**Summary of defect formation energy and gap between filled and empty levels for point defects in crystals that contain magnesium**

For 11 point defects in crystals that contain magnesium, the defect formation energy and gap between filled and empty levels were calculated in GPAW 26.7.0 with r2SCAN, and the table collects the results.

```
crystal     crystal structure                                                      defect  defect formation energy (eV)  gap between filled and empty levels (eV)
Mg3Te2Se                I-4m2                 Mg vacancy (next to 4 Te), cell of 29 atoms                         4.324                                     0.380
Mg2ZnCdTe4                 Cm                         Cd-on-Zn antisite, cell of 32 atoms                        -0.057                                     1.885
CaMg2As2                P-3m1                         Ca-on-Mg antisite, cell of 30 atoms                        -0.155                                     1.707
Mg8SiGe3                Pm-3m                           Ge interstitial, cell of 25 atoms                         2.281                                     0.000
MgZn4CdO6                P3m1           Mg-on-Zn antisite (site 4 of 4), cell of 36 atoms                        -2.450                                     0.730
MgIn2S4                spinel                            S interstitial, cell of 29 atoms                         1.676                                     1.243
MgIn2O4                spinel                            H interstitial, cell of 29 atoms                         1.823                                     0.000
Mg2BeSeS2                P3m1  Se-on-S antisite (next to 3 Be and 1 Mg), cell of 24 atoms                         0.159                                     3.065
MgZn3O4                  Pmm2                         Zn-on-Mg antisite, cell of 32 atoms                         2.420                                     1.579
MgSiN2                 Pna2_1                         Si-on-Mg antisite, cell of 32 atoms                         4.782                                     2.584
MgIn4CdSe8              F-43m                         Mg-on-In antisite, cell of 28 atoms                        -0.271                                     0.000
```

The defect formation energy and the gap between filled and empty levels did not appear to be related in any clear way here.

The defects were neutral, and their energies were for atoms exchanged with the pure elements.